Overview of maximum atomic spin moment and lattice parameter a for crystals of space group P3m1 that contain oxygen

I've put the maximum atomic spin moment and lattice parameter a of 8 crystals of space group P3m1 that contain oxygen into the table below. The figures come from PBEsol calculations run in SIESTA 5.4.2.

```
crystal,max. spin moment of an atom (μB),a (Å)
Zn5NiO6,1.551,3.226
Zn5CoO6,2.563,3.227
Zn5CuO6,0.000,3.230
MnZn5O6,4.439,3.256
MgMnO2,4.503,3.332
ZnCoSO,2.473,3.441
ZnCoSeO,2.403,3.492
LaTiO3,0.862,3.637
```

Of all the crystals here, MgMnO2 has the largest maximum atomic spin moment (4.503 μB) and Zn5CuO6 the smallest (0.000 μB). The lattice parameter a and the maximum atomic spin moment seem to vary quite independently of each other in these crystals. The lattice parameter a hardly differs between Zn5CoO6 (3.227 Å) and Zn5CuO6 (3.230 Å), whereas the maximum atomic spin moment does: 2.563 μB for Zn5CoO6, 0.000 μB for Zn5CuO6.